## A table of volume per atom, density and formation energy for crystals of space group P-3m1

This table summarizes volume per atom, density and formation energy of 9 crystals of space group P-3m1, as computed at the r2SCAN+rVV10 level with VASP. Mean atomic masses follow directly from the chemical formulae and were not computed.

```json
[
  {"crystal": "WTeSe", "volume per atom (Å³)": 23.2, "density (g/cm³)": 9.32, "mean atomic mass (u)": 130.14, "formation energy (eV/atom)": -0.31},
  {"crystal": "In2Ge2Te5", "volume per atom (Å³)": 29.4, "density (g/cm³)": 6.37, "mean atomic mass (u)": 112.54, "formation energy (eV/atom)": -0.23},
  {"crystal": "In4GeTe6S", "volume per atom (Å³)": 29.5, "density (g/cm³)": 6.24, "mean atomic mass (u)": 110.80, "formation energy (eV/atom)": -0.33},
  {"crystal": "PtSn4Se10", "volume per atom (Å³)": 25.3, "density (g/cm³)": 6.38, "mean atomic mass (u)": 97.31, "formation energy (eV/atom)": -0.44},
  {"crystal": "TaSnSe2S2", "volume per atom (Å³)": 22.6, "density (g/cm³)": 6.38, "mean atomic mass (u)": 86.95, "formation energy (eV/atom)": -0.73},
  {"crystal": "Ti3SbO2", "volume per atom (Å³)": 12.8, "density (g/cm³)": 6.42, "mean atomic mass (u)": 49.56, "formation energy (eV/atom)": -1.76},
  {"crystal": "Ti3AsO2", "volume per atom (Å³)": 11.9, "density (g/cm³)": 5.82, "mean atomic mass (u)": 41.75, "formation energy (eV/atom)": -1.92},
  {"crystal": "Ti3PO2", "volume per atom (Å³)": 11.5, "density (g/cm³)": 4.99, "mean atomic mass (u)": 34.43, "formation energy (eV/atom)": -2.02},
  {"crystal": "Ti3NO2", "volume per atom (Å³)": 9.7, "density (g/cm³)": 5.44, "mean atomic mass (u)": 31.60, "formation energy (eV/atom)": -2.47}
]
```

We find the smallest volume per atom for Ti3NO2, 9.7 Å³, and the largest for In4GeTe6S, 29.5 Å³. In general, volume per atom and formation energy rise together in this set. Compared with WTeSe, In4GeTe6S has a larger volume per atom (29.5 Å³ versus 23.2 Å³) and yet a lower formation energy (-0.33 eV/atom versus -0.31 eV/atom).